VASP calculations with r2SCAN+rVV10 gave the density, mean nearest-neighbour distance and formation energy of the 16 crystals that contain tellurium in the table. The mean atomic mass is taken from the formula, not computed.

| crystal | density (g/cm³) | mean nearest-neighbour distance (Å) | formation energy (eV/atom) | mean atomic mass (u) |
|---|---|---|---|---|
| Ge2BiSbTe5 (P3m1) | 6.7 | 3.00 | −0.1231 | 123.78 |
| SnPb4TeS4 (R3m) | 7.4 | 2.97 | −0.6380 | 120.33 |
| ScAuTe2 (P-3m1) | 8.0 | 2.95 | −0.7758 | 124.28 |
| CdSnTe2 (P4mm) | 6.1 | 2.94 | −0.0674 | 121.58 |
| InGe2SbTe5 (R3m) | 6.3 | 2.90 | −0.1477 | 113.32 |
| ScGeSbTe4 (Cm) | 5.8 | 2.88 | −0.5438 | 107.11 |
| ScGe2SbTe5 (R3m) | 5.9 | 2.87 | −0.4328 | 105.55 |
| Sn2TeSe3 (P3m1) | 6.2 | 2.83 | −0.1284 | 100.32 |
| Mo3SnTe8 (P-6m2) | 7.3 | 2.81 | −0.1800 | 118.95 |
| CdPbTeSe (P3m1) | 5.9 | 2.77 | −0.4374 | 131.55 |
| Hg5TeSe4 (I-4m2) | 7.9 | 2.69 | −0.1972 | 144.64 |
| Nb2Te2SeS (P3m1) | 6.4 | 2.66 | −0.7914 | 92.01 |
| Pt3Te4 (R-3m) | 10.9 | 2.65 | −0.4183 | 156.52 |
| GeTe (Cmcm) | 5.4 | 2.56 | −0.0098 | 100.11 |
| Ge4TeSe2S (Pm) | 5.2 | 2.53 | −0.1680 | 76.02 |
| CrTeO6 (Amm2) | 4.4 | 1.75 | −1.1609 | 34.45 |

Pt3Te4 has the highest density in the table (10.9 g/cm³), and CrTeO6 has the lowest density (4.4 g/cm³). Crystals with a higher density tend to have a higher mean atomic mass. The tendency fails for Mo3SnTe8 compared with CdPbTeSe. Its density is higher (7.3 g/cm³ against 5.9 g/cm³), but its mean atomic mass is lower (118.95 u against 131.55 u). Density is mean atomic mass divided by volume per atom. For CdPbTeSe the heavier atoms are outweighed by a larger volume, 37.2 Å³ compared with 27.0 Å³ for Mo3SnTe8, so CdPbTeSe is less dense.